### Outward shift of the neighbours, maximum shift of a host atom and defect formation energy for hafnium vacancies, as calculated

The following table holds 7 hafnium vacancies. For each of them the outward shift of the neighbours, maximum shift of a host atom and defect formation energy were calculated with PBE, and the program used was CP2K.

<table>
<tr><th>crystal</th><th>crystal structure</th><th>defect</th><th>mean outward shift of neighbours (Å)</th><th>max. shift of a host atom (Å)</th><th>defect formation energy (eV)</th></tr>
<tr><td>Hf2SiSnO8</td><td>I-4m2</td><td>Hf vacancy (8-fold site), cell of 23 atoms</td><td>0.3</td><td>0.392</td><td>17.43</td></tr>
<tr><td>Ba2ZrHfO6</td><td>Fm-3m</td><td>Hf vacancy, cell of 39 atoms</td><td>0.1</td><td>0.133</td><td>16.78</td></tr>
<tr><td>HfSeS</td><td>–</td><td>Hf vacancy, sheet, cell of 35 atoms</td><td>0.1</td><td>0.198</td><td>7.80</td></tr>
<tr><td>Hf2Sn2SeS7</td><td>Cm</td><td>Hf vacancy, cell of 23 atoms</td><td>0.1</td><td>0.971</td><td>6.04</td></tr>
<tr><td>ZrHfSe4</td><td>I-4m2</td><td>Hf vacancy, cell of 29 atoms</td><td>0.0</td><td>0.117</td><td>5.55</td></tr>
<tr><td>HfB2</td><td>P6/mmm</td><td>Hf vacancy, +1.6% biaxial strain in the (0001) plane, cell of 23 atoms</td><td>0.0</td><td>0.020</td><td>5.88</td></tr>
<tr><td>CaHfAs2</td><td>R-3m</td><td>Hf vacancy, −0.5% biaxial strain in the (0001) plane, cell of 27 atoms</td><td>0.0</td><td>0.057</td><td>5.43</td></tr>
</table>

The maximum shift of a host atom is largest for the Hf vacancy in Hf2Sn2SeS7, at 0.971 Å, and smallest for the Hf vacancy in HfB2, at 0.020 Å. On the whole, the outward shift of the neighbours is larger where the maximum shift of a host atom is larger, although this is a tendency and not a strict rule. The Hf vacancy in Hf2Sn2SeS7 and the Hf vacancy in Hf2SiSnO8 go against this. Although the Hf vacancy in Hf2Sn2SeS7 has the larger maximum shift of a host atom of the two (0.971 Å and 0.392 Å), its outward shift of the neighbours of 0.1 Å is smaller than the 0.3 Å of the Hf vacancy in Hf2SiSnO8. Averaged over the 3 crystals that contain selenium, the maximum shift of a host atom is 0.429 Å, compared with 0.150 Å for the remaining crystals.

The defects are neutral, and their energies refer to atoms exchanged with the pure elements.